**Calculated values of formation energy and shear modulus across crystals that contain arsenic**

This table summarises the formation energy and shear modulus of 6 crystals that contain arsenic. Each value comes from a PET-MAD-S 1.6 calculation run in UPET.

| crystal | formation energy (eV/atom) | shear modulus (GPa) |
|---|---|---|
| Al2BAs3 (P3m1) | −0.2442 | 52.0 |
| Al5As4P (Cm) | −0.6363 | 41.3 |
| Al6Sb2AsP3 (C2) | −0.4932 | 37.9 |
| ZnSnAs2 (P3m1) | −0.2150 | 30.3 |
| Cu3AsP (Cmme) | 0.1063 | 27.9 |
| Al3Ga4As7 (R3m) | −0.5171 | 40.0 |

The formation energy and the shear modulus broadly move in opposite directions: crystals with a higher formation energy mostly show a lower shear modulus. Compare Al2BAs3 with Al3Ga4As7: the former has the higher formation energy, at −0.2442 eV/atom against −0.5171 eV/atom, but its shear modulus of 52.0 GPa is higher than the 40.0 GPa of Al3Ga4As7. The formation energy ranges from −0.6363 eV/atom for Al5As4P to 0.1063 eV/atom for Cu3AsP.